The table holds 8 crystals of space group P3m1. It lists their densities of states near the Fermi level. GPAW 26.7.0 was used to compute these with LDA. The geometry of each crystal was first relaxed with PBE+D3(BJ). The column for mean atomic mass needs no calculation. It follows directly from the formula.

| crystal | DOS within 0.2 eV of the Fermi level (states/eV per atom) | mean atomic mass (u) |
|---|---|---|
| Nb2Te2SeS | 1.054 | 92.01 |
| NbPI | 1.009 | 83.59 |
| NbSbI | 0.875 | 113.86 |
| NbAsI | 0.787 | 98.24 |
| Pd3TeSe5 | 0.445 | 93.52 |
| GaAuSe2 | 0.388 | 106.16 |
| ZrHfTiTe6 | 0.387 | 120.35 |
| Pt3Te2Se4 | 0.348 | 128.48 |

The density of states near the Fermi level ranges from 0.348 states/eV per atom to 1.054 states/eV per atom. The low end is Pt3Te2Se4. The high end is Nb2Te2SeS. Crystals with a higher mean atomic mass mostly have a lower density of states near the Fermi level. This is a tendency, not a strict rule. An exception: NbSbI has a mean atomic mass of 113.86 u, above the 93.52 u of Pd3TeSe5. Its density of states near the Fermi level, 0.875 states/eV per atom, is higher than the 0.445 states/eV per atom of Pd3TeSe5. Nb2Te2SeS has a mean atomic mass of 92.01 u, and Pd3TeSe5 one of 93.52 u. These are nearly equal. The density of states near the Fermi level is 1.054 states/eV per atom for Nb2Te2SeS but 0.445 states/eV per atom for Pd3TeSe5.